For 9 crystals of three elements, we calculated the shear modulus, bulk modulus and minimum optical phonon frequency using PET-OMat-S as implemented in UPET, and the results are collected here.

\begin{tabular}{lrrrr}
\hline
crystal & structure & shear modulus (GPa) & bulk modulus (GPa) & min. optical phonon at Γ (cm⁻¹) \\
\hline
Au2GeSe3 & Imm2 & 14 & 54.0 & 22 \\
Al4AuPd & Cccm & 27 & 108.8 & 55 \\
ZnSiS3 & R3c & 29 & 82.5 & 76 \\
AlMo4Se8 & F-43m & 42 & 74.9 & 87 \\
ZnPt6Sn & P4/mmm & 53 & 198.6 & 45 \\
FeCoSb4 & Fdd2 & 59 & 92.6 & 67 \\
TaMoN & P3m1 & 78 & 247.0 & 81 \\
Hf5NbN6 & C2/m & 127 & 260.1 & 104 \\
Ti5VN6 & C2/m & 152 & 271.7 & 92 \\
\hline
\end{tabular}

As a general tendency, the shear modulus is higher in crystals whose minimum optical phonon frequency is higher. For ZnSiS3 and ZnPt6Sn the pattern is reversed: ZnSiS3 leads in minimum optical phonon frequency (76 cm⁻¹ against 45 cm⁻¹), yet its shear modulus is lower (29 GPa against 53 GPa). Hf5NbN6 shows the highest minimum optical phonon frequency in the table, at 104 cm⁻¹, while Au2GeSe3 shows the lowest, at 22 cm⁻¹. The mean minimum optical phonon frequency comes to 92 cm⁻¹ across the 3 crystals that contain nitrogen, and to 59 cm⁻¹ across the others.